**Bulk modulus, shear modulus, density and formation energy of crystals of space group Fmmm**

I calculated bulk modulus, shear modulus, density and formation energy for 8 crystals of space group Fmmm with PBE, using the unnamed plane-wave code. The results are collected in the table below.

```json
[
  {"crystal": "Rb2P3", "bulk modulus (GPa)": 14.78, "shear modulus (GPa)": 8, "density (g/cm³)": 2.65, "formation energy (eV/atom)": -0.468},
  {"crystal": "Ba2Hf2S3O3", "bulk modulus (GPa)": 102.55, "shear modulus (GPa)": 64, "density (g/cm³)": 6.49, "formation energy (eV/atom)": -2.504},
  {"crystal": "Mn7FeNi8", "bulk modulus (GPa)": 150.75, "shear modulus (GPa)": 46, "density (g/cm³)": 7.65, "formation energy (eV/atom)": -0.021},
  {"crystal": "W2MoSi6", "bulk modulus (GPa)": 213.85, "shear modulus (GPa)": 187, "density (g/cm³)": 8.55, "formation energy (eV/atom)": -0.392},
  {"crystal": "ZrTa2", "bulk modulus (GPa)": 144.28, "shear modulus (GPa)": 41, "density (g/cm³)": 12.77, "formation energy (eV/atom)": 0.108},
  {"crystal": "Ta2Mo3", "bulk modulus (GPa)": 231.50, "shear modulus (GPa)": 93, "density (g/cm³)": 12.92, "formation energy (eV/atom)": -0.058},
  {"crystal": "Nb2W3", "bulk modulus (GPa)": 246.39, "shear modulus (GPa)": 102, "density (g/cm³)": 14.59, "formation energy (eV/atom)": -0.052},
  {"crystal": "W5Mo2", "bulk modulus (GPa)": 290.69, "shear modulus (GPa)": 139, "density (g/cm³)": 16.43, "formation energy (eV/atom)": -0.006}
]
```

Of all the crystals, W2MoSi6 has the highest shear modulus, at 187 GPa, and Rb2P3 has the lowest, at 8 GPa. As a rule, the shear modulus is higher where the bulk modulus is higher, though not in every case. An exception is Nb2W3: its bulk modulus (246.39 GPa) is higher than that of W2MoSi6 (213.85 GPa), yet its shear modulus (102 GPa) is lower than that of W2MoSi6 (187 GPa).